### Calculated distance to the site's neighbours and maximum gap near the Fermi level of gallium-doped crystals

We calculate the distance to the site's neighbours and maximum gap near the Fermi level of 7 gallium-doped crystals with r2SCAN+D4, using the unnamed plane-wave code, and collect the results in the table below.

| crystal | crystal structure | defect | mean distance to neighbours (Å) | max. gap near the Fermi level (eV) |
|---|---|---|---|---|
| CdCuAgSiTe4 | I-4 | Ga-doped, cell of 40 atoms | 2.76 | 0.3 |
| CdHgS2 | R3m | Ga-doped, cell of 28 atoms | 2.31 | 0.6 |
| MgZn6Te7 | R3m | Ga-doped, cell of 42 atoms | 2.77 | 1.4 |
| MgSiP2 | I-42d | Ga-doped, cell of 64 atoms | 2.34 | 1.5 |
| CuPN2 | I-42d | Ga-doped, cell of 32 atoms | 1.88 | 2.2 |
| CuBC4N4 | P-43m | Ga-doped, cell of 40 atoms | 1.86 | 2.5 |
| MgZnH4O4 | C2/m | Ga-doped, cell of 40 atoms | 2.02 | 2.9 |

A larger maximum gap near the Fermi level largely goes together with a smaller distance to the site's neighbours, though not for every pair of crystals. Compared with Ga-doped CdCuAgSiTe4, Ga-doped MgZn6Te7 has a larger maximum gap near the Fermi level (1.4 eV against 0.3 eV) but a larger distance to the site's neighbours (2.77 Å against 2.76 Å), contrary to the trend. The distance to the site's neighbours ranges from 1.86 Å for Ga-doped CuBC4N4 to 2.77 Å for Ga-doped MgZn6Te7.